### Change in volume per atom and distance to the site's neighbours across a set of point defects in crystals that contain aluminium

For 10 point defects in crystals that contain aluminium, the table gives change in volume per atom and distance to the site's neighbours as calculated with PBEsol in VASP.

| crystal | crystal structure | defect | change in volume (%) | mean distance to neighbours (Å) |
|---|---|---|---|---|
| AlGaInSb3 | Cm | Mg-doped, cell of 24 atoms | -0.481 | 2.770 |
| BaAl4 | I4/mmm | Cd-doped, −1.5% biaxial strain in the (001) plane, cell of 25 atoms | 0.915 | 2.734 |
| InAlSb2 | P-4m2 | 12.5% Sn, −2.25% biaxial strain in the (001) plane | 0.786 | 2.701 |
| TiAlRu2 | Heusler | 25% Nb | 2.034 | 2.626 |
| AlGaNi2 | Heusler | Pb-doped, cell of 32 atoms | 2.982 | 2.604 |
| AlInAsP | R3m | Hg-doped, cell of 28 atoms | -0.243 | 2.541 |
| Al2Pt | antifluorite | Co-doped, cell of 24 atoms | -1.727 | 2.429 |
| AlInP2 | Cm | 11.1% Zn | -1.450 | 2.385 |
| AlBiO3 | R3c | 25% Hf | -1.692 | 2.134 |
| MgTiAl2O6 | P-3m1 | Cu-doped, cell of 40 atoms | -2.045 | 2.051 |

Crystals with a larger distance to the site's neighbours mostly have a larger change in volume per atom as well, though not without exceptions. Against the trend, the change in volume per atom of Mg-doped AlGaInSb3 (-0.481 %) is smaller than that of Pb-doped AlGaNi2 (2.982 %), even though the distance to the site's neighbours of Mg-doped AlGaInSb3 is larger, 2.770 Å against 2.604 Å. The distance to the site's neighbours is largest for Mg-doped AlGaInSb3 (2.770 Å) and smallest for Cu-doped MgTiAl2O6 (2.051 Å).